Films that contain titanium and their calculated density of states near the Fermi level and work function

I used GPAW 26.7.0 with LDA to calculate the density of states near the Fermi level and work function of 6 films that contain titanium, and the table lists the results. All structures had first been relaxed using PBE.

```
crystal,crystal structure,film,DOS within 0.2 eV of the Fermi level (states/eV per atom),work function (eV)
TiH2(101),–,"8 Å, H at the surface",0.6,4.4
Ti2NbN3(010),Immm,4.3 Å,0.6,3.2
TiPtSi2(100),Pmn2_1,6.1 Å,0.6,4.8
TiWC(11-20),P3m1,7.5 Å,0.8,4.0
HfTiRe2(010),–,"9 Å, Hf at the surface",1.1,4.7
TiAl(10-10),P-3m1,5.1 Å,1.3,4.4
```

Sorting the crystals by density of states near the Fermi level does not bring their work functions into any recognizable pattern.